Calculated band gap and ionisation energy of sheets that contain selenium

Here we collect 9 sheets that contain selenium. For each one the table gives the band gap and ionisation energy, calculated with LDA using SIESTA. Structure relaxation was done beforehand, using r2SCAN+D3(BJ).

```
crystal       form  band gap (eV)  ionisation energy (eV)
GaInSe2   2 layers          0.985                   5.851
Sn3Se2S4  2 layers          0.845                   6.314
WSeS      4 layers          1.086                   5.217
WMoSe2S2  5 layers          0.884                   5.256
MoSeS     2 layers          1.272                   6.026
WMoSe4    2 layers          1.226                   5.342
In2SeS    2 layers          1.114                   5.925
Pt2Se3S   2 layers          0.469                   5.444
In6Se5S   2 layers          1.017                   5.770
```

The band gap ranges from 0.469 eV for Pt2Se3S up to 1.272 eV for MoSeS. In this table there is no clear relation between band gap and ionisation energy. Averaged over the 3 crystals that contain molybdenum, the band gap is 1.127 eV, compared with 0.919 eV for the rest.